## Calculated mean nearest-neighbour distance, ionisation energy, electron affinity and minimum direct gap for films with (0001) faces

Each of the 12 films with (0001) faces in the table was calculated with PBE in GPAW, and the table gives the resulting mean nearest-neighbour distance, ionisation energy, electron affinity and minimum direct gap.

```
crystal	crystal structure	film	mean nearest-neighbour distance (Å)	ionisation energy (eV)	electron affinity (eV)	minimum direct gap (eV)
Al2O3(0001)	R-3c	4.4 Å	1.76	5.565	2.231	3.34
MgSiO3(0001)	R-3	9.1 Å	1.83	5.150	1.110	4.19
Ge5S4O6(0001)	–	10 Å, S at the surface	1.89	5.449	4.305	1.90
Cu3AgO2(0001)	–	12 Å, O at the surface	1.93	5.359	4.544	0.88
InCu3O2(0001)	R-3m	6.5 Å	1.94	4.726	3.821	0.91
Rh2O3(0001)	R-3c	9.4 Å	2.00	4.963	4.525	0.44
Sn3N4(0001)	P6_3/m	6.9 Å	2.01	5.813	5.536	0.28
Y2O3(0001)	R-3c	10.1 Å	2.17	3.495	1.214	2.42
LuF3(0001)	P-3c1	10.3 Å	2.27	8.809	2.089	6.76
Rh4Ir2S9(0001)	–	8 Å, Ir at the surface	2.28	5.257	5.107	0.39
Ti3Se4(0001)	P6_3/m	5.3 Å	2.50	4.527	4.343	0.19
Li3Bi(0001)	P6_3/mmc	4.3 Å	2.68	2.994	2.064	0.93
```

The minimum direct gap ranges from 0.19 eV for Ti3Se4(0001) to 6.76 eV for LuF3(0001). There is a general tendency for a larger electron affinity to go with a smaller minimum direct gap. The tendency does not hold for Al2O3(0001) and Li3Bi(0001). Although the electron affinity of Al2O3(0001) is larger (2.231 eV compared with 2.064 eV), its minimum direct gap of 3.34 eV is larger than the 0.93 eV of Li3Bi(0001).